### Crystals of space group P3m1 that contain bismuth and their calculated lattice parameter a and minimum optical phonon frequency

The table gives the lattice parameter a and minimum optical phonon frequency calculated for 8 crystals of space group P3m1 that contain bismuth. The calculations were performed with the unnamed code at the PBEsol level. The values of the mean atomic mass follow from the formula of each crystal and are not computed quantities.

\begin{tabular}{lrrr}
\hline
crystal & a (Å) & min. optical phonon at Γ (cm⁻¹) & mean atomic mass (u) \\
\hline
MgGeBiN & 3.810 & 83.7 & 80 \\
AlGaBi2 & 4.472 & 25.4 & 129 \\
In3Bi2P & 4.539 & 20.8 & 132 \\
Al2InBiAs2 & 4.209 & 22.9 & 88 \\
LaZnAuBi2 & 4.740 & 48.7 & 164 \\
AlGaBiP & 4.134 & 43.0 & 84 \\
Al2BiP & 4.156 & 24.9 & 73 \\
Ga2InBi2P & 4.333 & 20.8 & 117 \\
\hline
\end{tabular}

- Of all entries, LaZnAuBi2 shows the largest lattice parameter a (4.740 Å) and MgGeBiN the smallest (3.810 Å).
- Crystals with a larger lattice parameter a tend to have a higher mean atomic mass as well.
- An exception is found for Al2BiP and MgGeBiN. The lattice parameter a of Al2BiP is larger (4.156 Å against 3.810 Å), yet its mean atomic mass is lower (73 u against 80 u).